Crystals that contain oxygen: density, net spin moment per atom and band gap

This brief covers 9 crystals that contain oxygen. For each, it gives density, net spin moment per atom and band gap. The values come from PBE calculations run in GPAW 26.7.0.

```
crystal	structure	density (g/cm³)	net moment per atom (μB)	band gap (eV)
La2ScFeO6	P4/mmm	6.3	0.236	0.00
TiIn3O6	R3	6.4	0.051	0.00
NiH2SeO5	C2/c	3.8	0.222	1.24
CaMnO3	I4/mcm	4.5	0.000	0.61
TiV2WO8	Pm	5.9	0.281	0.00
Mn3Au3O8	R32	8.0	0.783	0.00
Na2TiNiO4	P2/m	4.2	0.250	0.95
Ba2HfVO6	P4/mmm	7.2	0.099	0.00
SrFeO3	cubic perovskite	5.5	0.708	0.00
```

The density spans from 3.8 g/cm³ for NiH2SeO5 to 8.0 g/cm³ for Mn3Au3O8. Sorting by band gap roughly reverses the order by density. The crystals with a larger band gap mostly show a lower density.